Calculated effective hole mass and transverse speed of sound of crystals that contain tellurium

Calculations with PBEsol in SIESTA gave the effective hole mass and transverse speed of sound of 14 crystals that contain tellurium. The table shows the results. The formula alone gives the mean atomic mass. No calculation is needed for it.

```
crystal             hole mass (mₑ)  transverse speed of sound (km/s)  mean atomic mass (u)
Li8TeS3 (Pm-3m)                0.6                             3.458                 23.28
Li8Te3S (Pm-3m)                0.5                             2.583                 39.20
NaScTeS (R3m)                  0.3                             2.678                 56.90
ZnCd3TeSe3 (R3m)               0.2                             1.663                 95.89
ZnTe (P6_422)                  0.3                             2.096                 96.49
Mg2AlAuTe4 (I-42m)             0.3                             1.606                 97.87
Cd8TeSe7 (P3m1)                0.2                             1.568                 98.73
Sr3Te2Se (P-6m2)               0.5                             2.121                 99.51
ZnCd3Te2Se2 (Cmm2)             0.2                             1.621                101.97
MgHgTeSe (R3m)                 0.1                             1.475                107.87
ZnCd3Te3Se (R3m)               0.2                             1.605                108.05
Mg3Hg2Te5 (I-4m2)              0.3                             1.438                111.21
BaTe (rock salt)               0.3                             1.907                132.47
NbAu3Te3Se (R3m)               0.3                             1.358                143.20
```

In this table, the transverse speed of sound of Li8TeS3 is the highest, at 3.458 km/s. That of NbAu3Te3Se is the lowest, at 1.358 km/s. There is an inverse trend between the mean atomic mass and the transverse speed of sound. Crystals with a higher mean atomic mass mostly show a lower transverse speed of sound. An exception is BaTe. Its mean atomic mass of 132.47 u is higher than the 98.73 u of Cd8TeSe7. Its transverse speed of sound of 1.907 km/s is higher than the 1.568 km/s of Cd8TeSe7.